## The change in volume per atom and distance to the site's neighbours of germanium-doped crystals

For 14 germanium-doped crystals, the change in volume per atom and distance to the site's neighbours come from calculations with PBE in CP2K 2026.2. The table collects them.

| crystal | crystal structure | defect | change in volume (%) | mean distance to neighbours (Å) |
|---|---|---|---|---|
| Sn3N4 | P6_3/m | Ge-doped, cell of 28 atoms | 5.7 | 2.431 |
| WN2 | Fd-3m | Ge-doped, cell of 24 atoms | 5.3 | 2.384 |
| ScAlGa2N4 | P-42m | Ge-doped, cell of 32 atoms | 1.5 | 1.937 |
| Al2GaInSb4 | Pm | Ge-doped, cell of 32 atoms | 0.8 | 2.772 |
| Al2GaIn2Sb5 | R3m | Ge-doped, cell of 30 atoms | 0.8 | 2.796 |
| ZnHgSiS4 | I-4 | Ge-doped, cell of 56 atoms | 0.4 | 2.248 |
| BAs | zinc blende | Ge-doped, cell of 32 atoms | 0.0 | 2.095 |
| In5As2P3 | R3m | Ge-doped, cell of 30 atoms | -0.1 | 2.637 |
| CaAl2 | cubic Laves | Ge-doped, cell of 24 atoms | -0.3 | 2.872 |
| GaInAs2 | P-4m2 | Ge-doped, cell of 32 atoms | -0.4 | 2.560 |
| Al2GaIn3Sb6 | P-4m2 | Ge-doped, cell of 24 atoms | -0.6 | 2.774 |
| Na3AsS4 | I-43m | Ge-doped, cell of 32 atoms | -0.6 | 2.245 |
| Cu3SbSe4 | I-42m | Ge-doped, cell of 32 atoms | -1.9 | 2.490 |
| SnSiO4 | P2_1 | Ge-doped, cell of 36 atoms | -2.2 | 1.757 |

In this table, the change in volume per atom and the distance to the site's neighbours show no clear relation. At the top of the range in distance to the site's neighbours is Ge-doped CaAl2, with 2.872 Å. At the bottom is Ge-doped SnSiO4, with 1.757 Å. The mean distance to the site's neighbours is 2.708 Å for the 5 crystals that contain indium, and 2.273 Å for the others.